For 6 rhodium-doped crystals that contain oxygen, the table gives substitution energy and maximum atomic spin moment. Everything in it was computed with r2SCAN in VASP.

```
crystal  crystal structure                      defect  substitution energy (eV)  max. spin moment of an atom (μB)
MgO              rock salt  Rh-doped, cell of 54 atoms                     5.984                             0.794
ZnO               wurtzite  Rh-doped, cell of 36 atoms                     3.912                             2.170
ZrO2                P2_1/c  Rh-doped, cell of 24 atoms                     9.944                             0.636
HfO2              P4_2/nmc  Rh-doped, cell of 24 atoms                    10.186                             0.697
Si2N2O              Cmc2_1  Rh-doped, cell of 30 atoms                     7.910                             0.544
VO2               P4_2/mnm  Rh-doped, cell of 24 atoms                     4.693                             1.198
```

The largest maximum atomic spin moment here belongs to Rh-doped ZnO, at 2.170 μB. The smallest maximum atomic spin moment belongs to Rh-doped Si2N2O, at 0.544 μB. Crystals with a higher substitution energy mostly have a smaller maximum atomic spin moment, though not in every case. Rh-doped HfO2 and Rh-doped Si2N2O go against it. The substitution energy of Rh-doped HfO2 is higher than that of Rh-doped Si2N2O (10.186 eV and 7.910 eV), but the maximum atomic spin moment of Rh-doped HfO2 is larger: 0.697 μB compared with 0.544 μB. These are neutral defects, with energies given for atom exchange with the pure elements.